# Data brief on point defects in crystals that contain indium: maximum shift of a host atom, defect formation energy and outward shift of the neighbours

For 6 point defects in crystals that contain indium, I give the maximum shift of a host atom, defect formation energy and outward shift of the neighbours below. These are calculated values, obtained with PET-MAD-S 1.6+D3(BJ) as implemented in UPET.

```
crystal      crystal structure                                                      defect  max. shift of a host atom (Å)  defect formation energy (eV)  mean outward shift of neighbours (Å)
Ga2In2Se3S                P3m1  Ga-on-In antisite (next to 1 Ga and 3 S), cell of 32 atoms                          0.162                        -0.080                                -0.151
Ga2In4As3P3                 Cm            As-on-P antisite (site 3 of 3), cell of 24 atoms                          0.062                        -0.079                                 0.051
InSb3Se6                   R3m                  Se vacancy (site 6 of 6), cell of 29 atoms                          0.493                         1.955                                -0.070
Al2Ga3InN6                P3m1           Al-on-Ga antisite (site 1 of 3), cell of 36 atoms                          0.051                        -1.883                                -0.050
InSe                       R3m                  Se vacancy (site 2 of 2), cell of 27 atoms                          0.403                         1.380                                -0.372
In2TeSe                   P3m1                  In vacancy (site 3 of 4), cell of 31 atoms                          1.226                         2.225                                -0.590
```

- For defect formation energy, the range runs from -1.883 eV for the Al-on-Ga antisite in Al2Ga3InN6 up to 2.225 eV for the In vacancy in In2TeSe.
- On the whole, the defect formation energy follows the maximum shift of a host atom: a larger maximum shift of a host atom mostly comes with a higher defect formation energy.
- I note an exception in the Ga-on-In antisite in Ga2In2Se3S and the As-on-P antisite in Ga2In4As3P3. The maximum shift of a host atom is 0.162 Å for the Ga-on-In antisite in Ga2In2Se3S and 0.062 Å for the As-on-P antisite in Ga2In4As3P3, and the defect formation energy is -0.080 eV and -0.079 eV, so the defect formation energy of the Ga-on-In antisite in Ga2In2Se3S is lower.

Defect energies are for neutral defects, with atoms exchanged with the pure elements.